Maximum gap near the Fermi level, maximum shift of a host atom and defect formation energy of point defects in crystals that contain germanium

The maximum gap near the Fermi level, maximum shift of a host atom and defect formation energy of 14 point defects in crystals that contain germanium were computed with PBE in GPAW. The table collects the results.

| crystal | crystal structure | defect | max. gap near the Fermi level (eV) | max. shift of a host atom (Å) | defect formation energy (eV) |
|---|---|---|---|---|---|
| Si7Ge | Cm | Ge vacancy, cell of 31 atoms | 0.61 | 0.66 | 3.0 |
| Hf2GeSnO8 | Cmm2 | O vacancy (site 3 of 4), cell of 23 atoms | 1.32 | 0.40 | 4.0 |
| Si2Ge3SnN8 | Pm | Ge vacancy (site 1 of 3), cell of 27 atoms | 1.03 | 0.34 | 8.7 |
| ZrHfGe2O8 | I-4 | Cu interstitial, cell of 25 atoms | 1.35 | 0.30 | 5.5 |
| Si7Ge3 | Cm | Si interstitial, cell of 31 atoms | 0.32 | 0.27 | 3.7 |
| Ge2Sn2Se3S | R3m | S-on-Sn antisite (next to 3 Se), cell of 32 atoms | 0.35 | 0.27 | 1.8 |
| GeP | – | Ge-on-P antisite (site 3 of 3), sheet, cell of 36 atoms | 1.46 | 0.13 | 1.3 |
| Mg2SiGeN4 | Pc | Ge-on-Si antisite, cell of 32 atoms | 3.23 | 0.11 | 2.4 |
| ZnGeP2 | I-42d | Zn-on-Ge antisite, cell of 32 atoms | 0.94 | 0.06 | 1.0 |
| Si6GeC5 | P31m | H interstitial, cell of 37 atoms | 0.65 | 0.05 | 2.1 |
| Si3Ge | P3m1 | Si-on-Ge antisite, cell of 36 atoms | 0.44 | 0.05 | −0.1 |
| SiGe | Cm | Si-on-Ge antisite (site 3 of 5), cell of 30 atoms | 0.68 | 0.05 | −0.1 |
| GaGeTe | – | Ge-on-Te antisite, sheet, cell of 24 atoms | 0.33 | 0.04 | 1.8 |
| Si13Ge3 | R3m | Si-on-Ge antisite (site 3 of 3), cell of 32 atoms | 0.49 | 0.04 | 0.0 |

The 3 crystals that contain tin have a mean maximum shift of a host atom of 0.34 Å. The others have a mean of 0.16 Å. In general, a larger maximum shift of a host atom goes with a higher defect formation energy, with some exceptions.

The Ge vacancy in Si7Ge and the Cu interstitial in ZrHfGe2O8 go against this tendency. The maximum shift of a host atom of the Ge vacancy in Si7Ge is larger (0.66 Å against 0.30 Å), yet its defect formation energy is lower (3.0 eV against 5.5 eV). The Ge-on-P antisite in GeP and the H interstitial in Si6GeC5 are also an exception. The Ge-on-P antisite in GeP has the larger maximum shift of a host atom (0.13 Å against 0.05 Å), yet its defect formation energy is lower (1.3 eV against 2.1 eV).